## Computed degree of spin polarisation near the Fermi level, mean nearest-neighbour distance and maximum atomic spin moment of crystals that contain carbon

This table covers 6 crystals that contain carbon. Their degree of spin polarisation near the Fermi level, mean nearest-neighbour distance and maximum atomic spin moment were obtained from calculations with PBE in VASP.

| crystal | structure | degree of spin polarisation (%) | mean nearest-neighbour distance (Å) | max. spin moment of an atom (μB) |
|---|---|---|---|---|
| MnCrC2O6 | R-3 | 100.0 | 1.478 | 4.46 |
| MnBC | P-6m2 | 42.3 | 1.882 | 3.39 |
| Mn6GaCdC2 | P4/mmm | 22.8 | 2.096 | 2.90 |
| FeRe2SnC | P4/mmm | 36.1 | 2.185 | 1.35 |
| V3C2F | P-4m2 | 18.5 | 2.104 | 0.65 |
| CdCuC2O6 | R-3 | 99.9 | 1.486 | 0.61 |

Among the crystals listed, FeRe2SnC has the largest mean nearest-neighbour distance, at 2.185 Å, and MnCrC2O6 the smallest mean nearest-neighbour distance, at 1.478 Å. As the mean nearest-neighbour distance increases, the degree of spin polarisation near the Fermi level tends to decrease. Take FeRe2SnC and Mn6GaCdC2. The mean nearest-neighbour distance of FeRe2SnC is larger, 2.185 Å against 2.096 Å, but its degree of spin polarisation near the Fermi level, 36.1 %, is higher than that of Mn6GaCdC2, 22.8 %.